### Densities of states near the Fermi level of crystals of space group P-6m2

The densities of states near the Fermi level of 17 crystals of space group P-6m2 were calculated with LDA. The program was FLEUR. The results are in the table. The structures used here come from an earlier relaxation with PBE+D3(BJ). The mean atomic mass was worked out from the formula. It is not a result of the calculations.

```
crystal     mean atomic mass (u)  DOS within 0.2 eV of the Fermi level (states/eV per atom)
ReTeSe                       131                                                      0.975
ReMoP2Cl2                     69                                                      0.872
TiReSe4                       92                                                      0.753
NbReS4                        68                                                      0.711
TiTeSe                        85                                                      0.614
ScNbP2Cl2                     45                                                      0.586
PtMoTe2S2                    102                                                      0.561
NbBiAs2Cl2                    87                                                      0.559
LiNbNCl                       37                                                      0.553
BiSbAs2Cl2                    92                                                      0.537
HgSiN2                        64                                                      0.448
NbBi2SbF2                    112                                                      0.438
NbPF                          48                                                      0.436
NbMoS4                        53                                                      0.433
TaMoS4                        68                                                      0.395
ReSnS4                        72                                                      0.382
MoSnTe2Se2                   105                                                      0.315
```

The density of states near the Fermi level ranges from 0.315 states/eV per atom for MoSnTe2Se2 to 0.975 states/eV per atom for ReTeSe. Is the mean atomic mass related to the density of states near the Fermi level here? The table shows no clear link. PtMoTe2S2 and LiNbNCl are almost alike in density of states near the Fermi level, with 0.561 states/eV per atom and 0.553 states/eV per atom. In mean atomic mass they are clearly apart, with 102 u and 37 u. Now group the crystals. Those that contain rhenium number 5. Their density of states near the Fermi level averages 0.739 states/eV per atom, against 0.490 states/eV per atom for the others.